### Density of states near the Fermi level and surface energy of films with (111) faces

Below are density of states near the Fermi level and surface energy of 10 films with (111) faces. All values were calculated with PBEsol in FLEUR MaX-R8.1.

| crystal | crystal structure | film | DOS within 0.2 eV of the Fermi level (states/eV per atom) | surface energy (J/m²) |
|---|---|---|---|---|
| LaH2(111) | fluorite | 9.7 Å | 0.219 | 0.705 |
| NiAs2(111) | fluorite | 16.7 Å | 0.407 | 0.736 |
| Al(111) | fcc | 16.2 Å | 0.421 | 0.973 |
| CoSi2(111) | fluorite | 18.4 Å | 0.477 | 1.724 |
| LaTl3(111) | Cu3Au type | 11.1 Å | 0.715 | 0.710 |
| AlPt3(111) | Cu3Au type | 6.7 Å | 0.934 | 1.954 |
| CdPt3(111) | Cu3Au type | 9.2 Å | 0.970 | 1.490 |
| Mo(111) | bcc | 6.3 Å | 1.053 | 3.479 |
| Ni(111) | fcc | 16.0 Å | 1.702 | 2.333 |
| Pd(111) | fcc | 11.2 Å | 2.199 | 1.685 |

Of all entries, Pd(111) has the highest density of states near the Fermi level, 2.199 states/eV per atom, and LaH2(111) the lowest density of states near the Fermi level, 0.219 states/eV per atom. On the whole, density of states near the Fermi level follows surface energy: the higher the surface energy, the higher the density of states near the Fermi level, with exceptions. Al(111) and LaTl3(111) go against this: Al(111) has the higher surface energy (0.973 J/m² against 0.710 J/m²) but the lower density of states near the Fermi level (0.421 states/eV per atom against 0.715 states/eV per atom).